The table below lists the mean nearest-neighbour distance and surface energy of 12 films with (100) faces. All values were calculated with PET-OMat-S in UPET.

| crystal | crystal structure | film | mean nearest-neighbour distance (Å) | surface energy (J/m²) |
|---|---|---|---|---|
| TaNbRu2(100) | P2/m | 13.5 Å | 2.658 | 2.165 |
| Fe2PdPt(100) | I4/mmm | 5.7 Å | 2.623 | 2.004 |
| Ru2SiGe(100) | P2_1 | 14.3 Å | 2.446 | 1.780 |
| Ni2RuSi6(100) | I4/mmm | 7.8 Å | 2.331 | 1.250 |
| TaVO4(100) | Cmmm | 6.6 Å | 1.892 | 1.190 |
| YVAl6(100) | I4mm | 10.0 Å | 2.708 | 1.151 |
| Al5Ni2(100) | C2/m | 4.4 Å | 2.403 | 1.103 |
| Sr2LaTaAs4(100) | C2/m | 7.1 Å | 2.794 | 0.946 |
| CoAgSn2(100) | Pmn2_1 | 3.9 Å | 2.480 | 0.571 |
| AlB2N3(100) | I-4m2 | 5.4 Å | 1.502 | 0.555 |
| Ag3Sn(100) | Pmmn | 7.3 Å | 2.963 | 0.551 |
| ZrSeO(100) | P4/nmm | 3.6 Å | 2.334 | 0.295 |

At the top end, the mean nearest-neighbour distance of Ag3Sn(100) was 2.963 Å. At the bottom end was AlB2N3(100), with a mean nearest-neighbour distance of 1.502 Å. The mean nearest-neighbour distance and the surface energy did not appear to be related in any clear way.